The table lists the net spin moment per atom and density of 6 crystals that contain vanadium, calculated with optB88-vdW in SIESTA. Unlike the other columns, the mean atomic mass is fixed by the formula alone.

| crystal | mean atomic mass (u) | net moment per atom (μB) | density (g/cm³) |
|---|---|---|---|
| VBr3 (R-3) | 72.7 | 0.50 | 4.54 |
| TiNbV2O8 (Immm) | 30.9 | 0.25 | 4.78 |
| V2AgSbO6 (R3) | 42.8 | 0.20 | 5.49 |
| ZrVTe2S2 (P-6m2) | 76.9 | 0.11 | 5.53 |
| Ba3VRhO7 (I4mm) | 56.5 | 0.00 | 6.49 |
| Zr5VN6 (C2/m) | 49.3 | 0.14 | 6.92 |

On the whole, the net spin moment per atom falls as the density rises, though not in every case. An exception is Zr5VN6: its density is higher than that of ZrVTe2S2 (6.92 g/cm³ against 5.53 g/cm³), yet its net spin moment per atom is larger (0.14 μB against 0.11 μB). No crystal in the table exceeds the net spin moment per atom of VBr3 (0.50 μB), and none falls below that of Ba3VRhO7 (0.00 μB).